Here we present work function and mean nearest-neighbour distance for 8 films with (100) faces, all calculated with rev-vdW-DF2 in CP2K 2026.2.

```
crystal          crystal structure                     film  work function (eV)  mean nearest-neighbour distance (Å)
PtIrSi2(100)                Pmn2_1                    7.1 Å                 5.1                               2.3653
TaWSi2GeC(100)                   –    8 Å, C at the surface                 4.8                               2.2548
CuPt2Ge3(100)                    –  12 Å, Cu at the surface                 4.5                               2.4536
Al2InAg3(100)                    –   7 Å, Al at the surface                 4.5                               2.8829
AlPt2Ge3(100)                    –  12 Å, Al at the surface                 4.5                               2.4839
Pt2Ge3Pb(100)                    –  12 Å, Pb at the surface                 4.2                               2.5629
Hf2Ge2BiSb(100)                  –   8 Å, Bi at the surface                 4.2                               2.8043
Nb2Mo3(100)                   C2/m                    6.5 Å                 3.8                               2.6287
```

PtIrSi2(100) shows the largest work function in the table, at 5.1 eV, while Nb2Mo3(100) shows the smallest, at 3.8 eV. The mean nearest-neighbour distance and the work function broadly move in opposite directions: where the mean nearest-neighbour distance is larger, the work function is mostly smaller. Compare Al2InAg3(100) and Pt2Ge3Pb(100): the mean nearest-neighbour distance is larger for Al2InAg3(100) (2.8829 Å against 2.5629 Å), while the work function of Al2InAg3(100) is larger (4.5 eV against 4.2 eV).